For 13 crystals of space group P3m1, the shear modulus and maximum zone-centre phonon frequency without LO shift were calculated with PBEsol in VASP 6.6.1 and are given in the table.

```
crystal	shear modulus (GPa)	max. phonon at Γ, no LO shift (cm⁻¹)
CaGeBH	68.02	1944.3
HfNbCN	167.65	725.6
Ga3InAs2N2	36.79	595.4
MgZnHgO3	27.86	577.6
LuScO3	39.63	549.6
LaYO3	40.04	492.3
Al2GaP3	48.14	441.1
In6AsP5	31.46	327.9
SiGe2Sn3	27.46	321.8
Zn3HgTe2S2	19.35	309.6
CdHgS2	16.47	291.0
Cd3HgSe2S2	15.91	284.1
Cd3HgTe2Se2	13.91	186.7
```

The maximum zone-centre phonon frequency without LO shift and the shear modulus tend to rise together across the table. The tendency does not hold for Ga3InAs2N2 and Al2GaP3. Although Ga3InAs2N2 has a higher maximum zone-centre phonon frequency without LO shift, 595.4 cm⁻¹ against 441.1 cm⁻¹, its shear modulus of 36.79 GPa is lower than the 48.14 GPa of Al2GaP3. HfNbCN has the highest shear modulus in the set, 167.65 GPa, while Cd3HgTe2Se2 has the lowest shear modulus, 13.91 GPa. For the 5 crystals that contain mercury, the mean shear modulus is 18.70 GPa, against 57.40 GPa for the rest.